The volume per atom, density of states near the Fermi level and formation energy of crystals of space group R-3m, calculated

Calculated values of volume per atom, density of states near the Fermi level and formation energy follow for 10 crystals of space group R-3m. Method: WC. Program: SIESTA 5.4.2. The column of mean atomic mass needs no calculation, only the formula.

```
crystal  volume per atom (Å³)  DOS within 0.2 eV of the Fermi level (states/eV per atom)  mean atomic mass (u)  formation energy (eV/atom)
HgSbSe2                 25.26                                                        0.5                120.07                      −0.217
HgAsSe2                 22.90                                                        0.5                108.36                      −0.124
HgPSe2                  21.56                                                        0.4                 97.38                      −0.013
TiMo                    15.85                                                        1.2                 71.91                       0.165
TaVC2                    9.97                                                        0.4                 63.98                      −0.618
InCu3O2                 15.43                                                        0.1                 56.24                      −0.398
ZnGeS2                  17.74                                                        0.1                 50.53                      −0.564
NiPdSi4                 14.73                                                        0.3                 46.24                      −0.295
BaNa6As                 33.42                                                        0.5                 43.77                      −0.099
CoNiSi4                 12.82                                                        0.2                 38.33                      −0.511
```

The lowest formation energy is that of TaVC2, −0.618 eV/atom. The highest is that of TiMo, 0.165 eV/atom. On the whole, the density of states near the Fermi level is higher where the formation energy is higher. InCu3O2 and TaVC2 are an exception. The formation energy of InCu3O2, −0.398 eV/atom, exceeds that of TaVC2, −0.618 eV/atom, yet the density of states near the Fermi level of InCu3O2 is lower: 0.1 states/eV per atom against 0.4 states/eV per atom. The same holds for HgPSe2 compared with HgSbSe2. The formation energy of HgPSe2, −0.013 eV/atom, is higher than the −0.217 eV/atom of HgSbSe2, yet its density of states near the Fermi level, 0.4 states/eV per atom, is lower than 0.5 states/eV per atom. Along HgPSe2 −0.013 eV/atom, HgAsSe2 −0.124 eV/atom, HgSbSe2 −0.217 eV/atom only one element changes, moving down its group. Each step lowers the formation energy.